### Crystals of space group Imm2: shear modulus, formation energy and transverse speed of sound

The table lists the shear modulus, formation energy and transverse speed of sound of 8 crystals of space group Imm2, calculated with PET-OMAD-S in UPET 0.3.1.

```json
[
  {"crystal": "In3AsP2", "shear modulus (GPa)": 29.39, "formation energy (eV/atom)": -0.200, "transverse speed of sound (km/s)": 2.41},
  {"crystal": "Ta2NbN3", "shear modulus (GPa)": 197.82, "formation energy (eV/atom)": -1.358, "transverse speed of sound (km/s)": 3.91},
  {"crystal": "Ga3SbAs2", "shear modulus (GPa)": 36.09, "formation energy (eV/atom)": -0.236, "transverse speed of sound (km/s)": 2.58},
  {"crystal": "Si3Sn7", "shear modulus (GPa)": 16.40, "formation energy (eV/atom)": 0.157, "transverse speed of sound (km/s)": 1.61},
  {"crystal": "Ga3AsPN", "shear modulus (GPa)": 47.80, "formation energy (eV/atom)": -0.231, "transverse speed of sound (km/s)": 3.04},
  {"crystal": "Ti2WCN2", "shear modulus (GPa)": 161.99, "formation energy (eV/atom)": -1.168, "transverse speed of sound (km/s)": 4.21},
  {"crystal": "B3PN2", "shear modulus (GPa)": 214.10, "formation energy (eV/atom)": -0.634, "transverse speed of sound (km/s)": 8.03},
  {"crystal": "Ta3Nb5N8", "shear modulus (GPa)": 177.20, "formation energy (eV/atom)": -1.324, "transverse speed of sound (km/s)": 3.99}
]
```

As a rule, a higher transverse speed of sound goes with a higher shear modulus, though not in every case. The tendency fails for Ti2WCN2 and Ta2NbN3. Although Ti2WCN2 has the higher transverse speed of sound (4.21 km/s against 3.91 km/s), its shear modulus is lower (161.99 GPa against 197.82 GPa).